Table of lattice parameters a for crystals of space group P-6m2 that contain sulfur

The table below lists the lattice parameters a of 11 crystals of space group P-6m2 that contain sulfur, as I calculated them with vdW-DF-C09 in SIESTA. The mean atomic mass in the table is not a calculated result. It follows from the formula.

```
crystal,a (Å),mean atomic mass (u)
VCrS4,3.08,39
ReWMo2S8,3.15,68
MoSeS,3.22,69
TaNbW2S8,3.22,75
NbWS4,3.23,67
Ti2ReWS8,3.24,60
WSnS4,3.37,72
MoSnS4,3.38,57
Ga2SeS,3.70,63
In2SeS,3.96,85
AlGaIn2S6,3.99,52
```

Of the crystals listed, AlGaIn2S6 has the largest lattice parameter a (3.99 Å) and VCrS4 the smallest lattice parameter a (3.08 Å). I see no clear relation between the lattice parameter a and the mean atomic mass in this table.

I cannot tell from these calculations whether every crystal listed here can be made. Some are known only on paper.